# Crystals of three elements: shear modulus and volume per atom

Listed here are 8 crystals of three elements with their shear modulus and volume per atom, calculated with PET-MAD-S 1.6 in UPET 0.3.1.

\begin{tabular}{lrrr}
\hline
crystal & structure & shear modulus (GPa) & volume per atom (Å³) \\
\hline
Pb7Se5S2 & C2/m & 24 & 28.75 \\
Zn3CdSe4 & P3m1 & 24 & 24.19 \\
Au2PdPt & P2/m & 36 & 16.28 \\
AlGa2As3 & P3m1 & 40 & 22.85 \\
Zr3HfSi8 & C222 & 85 & 16.47 \\
Zr3Hf3N8 & Imm2 & 102 & 13.31 \\
W3MoSi8 & Immm & 175 & 13.31 \\
HfTiC2 & P4/mmm & 177 & 11.43 \\
\hline
\end{tabular}

Where the volume per atom is larger, the shear modulus is usually lower. Compare AlGa2As3 and Au2PdPt. The volume per atom is 22.85 Å³ for AlGa2As3 and 16.28 Å³ for Au2PdPt. The shear modulus of AlGa2As3, 40 GPa, is nevertheless higher than that of Au2PdPt, 36 GPa. For the 3 crystals that contain hafnium, the mean volume per atom is 13.74 Å³, against 21.08 Å³ for the rest. Pb7Se5S2 has the largest volume per atom, at 28.75 Å³, and HfTiC2 the smallest, at 11.43 Å³.